Below are the Drude plasma energy, product of resistivity and mean free path and mean nearest-neighbour distance of 8 crystals that contain boron. The values are results of r2SCAN calculations carried out with the unnamed plane-wave code. Unlike the other columns, the mean atomic mass is not calculated but taken from the formula.

```
crystal,structure,Drude plasma energy (eV),resistivity × mean free path (×10⁻¹⁶ Ω m²),mean nearest-neighbour distance (Å),mean atomic mass (u)
TaNbB2,P-6m2,2.71,39.936,2.2235,73.9
NiW2B2,Immm,3.51,17.238,2.0887,89.6
ScRh3B,Pm-3m,3.70,12.311,2.2152,72.9
ReB2,P6_3/mmc,6.19,11.088,1.9566,69.3
TiB,Cmcm,4.73,9.890,2.0845,29.3
Rh2B,Pnnm,4.75,9.533,2.0988,72.2
MoB,Cmcm,6.92,7.160,2.0812,53.4
Ir2B,antifluorite,10.46,3.584,2.2956,131.8
```

The highest Drude plasma energy in the table is that of Ir2B, 10.46 eV, and the lowest is that of TaNbB2, 2.71 eV. Crystals with a larger product of resistivity and mean free path mostly have a lower Drude plasma energy. One exception is ReB2. Its product of resistivity and mean free path is larger than that of TiB (11.088 ×10⁻¹⁶ Ω m² against 9.890 ×10⁻¹⁶ Ω m²), but its Drude plasma energy, 6.19 eV, is higher than that of TiB, 4.73 eV.